## Mean nearest-neighbour distance, ionisation energy and surface energy of films that contain zinc

GPAW calculations with PBE gave the mean nearest-neighbour distance, ionisation energy and surface energy of the 16 films that contain zinc tabulated below.

```
crystal           crystal structure    film  mean nearest-neighbour distance (Å)  ionisation energy (eV)  surface energy (J/m²)
ZnSnN2(11-20)                   R3m  10.2 Å                                2.016                     5.0                  1.162
ZnSiN2(11-20)                  P3m1   9.2 Å                                1.778                     5.1                  0.903
Li2ZnSi3(11-20)                P3m1   4.1 Å                                2.436                     3.7                  0.726
Li2Zn2AsP(11-20)                R3m   6.2 Å                                2.462                     4.2                  0.542
MgZnF4(100)                 P-42_1m   4.7 Å                                1.954                     8.8                  0.511
MgZn2SeS2(100)                I-4m2   6.0 Å                                2.361                     5.8                  0.457
ZnS(11-20)                 wurtzite   5.8 Å                                2.294                     6.3                  0.407
Zn2SeS(10-10)                P6_3mc   6.8 Å                                2.310                     5.6                  0.383
ZnCd2S3(11-20)                 P3m1   8.1 Å                                2.405                     6.0                  0.317
ZnHgS2(11-20)                   R3m   6.0 Å                                2.353                     5.9                  0.261
ZnTe(10-10)                wurtzite  15.1 Å                                2.630                     5.2                  0.216
ZnHgSeS(11-20)                 P3m1   6.2 Å                                2.387                     5.9                  0.209
ZnCdSe2(11-20)                 P3m1   8.4 Å                                2.486                     5.8                  0.208
Zn2TeS(11-20)                   R3m   8.2 Å                                2.390                     5.5                  0.180
ZnCd2Te3(100)                 I-4m2   4.6 Å                                2.693                     5.3                  0.171
ZnHg2Te3(010)                  Imm2  13.8 Å                                2.728                     5.0                  0.122
```

The surface energy ranges from 0.122 J/m² for ZnHg2Te3(010) to 1.162 J/m² for ZnSnN2(11-20). Crystals with a larger mean nearest-neighbour distance mostly have a lower surface energy. The tendency fails for Li2Zn2AsP(11-20) compared with ZnHgS2(11-20): mean nearest-neighbour distance 2.462 Å against 2.353 Å, yet surface energy 0.542 J/m² against 0.261 J/m², so its surface energy is higher despite its larger mean nearest-neighbour distance. Li2ZnSi3(11-20) is also an exception: its mean nearest-neighbour distance is larger than that of Zn2SeS(10-10) (2.436 Å against 2.310 Å), yet its surface energy, 0.726 J/m², is higher than the 0.383 J/m² of Zn2SeS(10-10). Of the crystals, 4 contain tellurium. Their mean surface energy is 0.172 J/m², against 0.507 J/m² for the rest.